The table lists the density and minimum direct gap of 10 crystals that contain carbon, calculated with LAK in VASP 6.6.1. The mean atomic mass follows from the chemical formula alone and did not need any calculation.

| crystal | structure | mean atomic mass (u) | density (g/cm³) | minimum direct gap (eV) |
|---|---|---|---|---|
| SnC | wurtzite | 65.36 | 6.564 | 1.392 |
| GeC | wurtzite | 42.32 | 5.668 | 3.454 |
| Li2PtC2 | P-3m1 | 46.60 | 5.539 | 0.450 |
| SiSnC2 | R3m | 42.70 | 5.285 | 2.832 |
| Si2SnC | Fmm2 | 46.72 | 4.061 | 0.313 |
| SiC | wurtzite | 20.05 | 3.199 | 4.933 |
| SiC | R-3m | 20.05 | 3.009 | 2.574 |
| MgAl2C2 | P-3m1 | 20.46 | 3.001 | 3.678 |
| CaCO3 | R-3c | 20.02 | 2.710 | 5.957 |
| Si7C | P-4m2 | 26.08 | 2.456 | 0.270 |

On the whole, the mean atomic mass is higher where the density is higher. Compare GeC with Si2SnC. The density of GeC is higher (5.668 g/cm³ against 4.061 g/cm³), while its mean atomic mass is lower (42.32 u against 46.72 u). Why is Si2SnC the less dense crystal when its atoms are heavier than those of GeC? The volume per atom decides it. It is 19.104 Å³ for Si2SnC and 12.398 Å³ for GeC, and since density is mean atomic mass over volume per atom, the larger volume wins. SnC has the highest density in the table, 6.564 g/cm³, and Si7C the lowest, 2.456 g/cm³.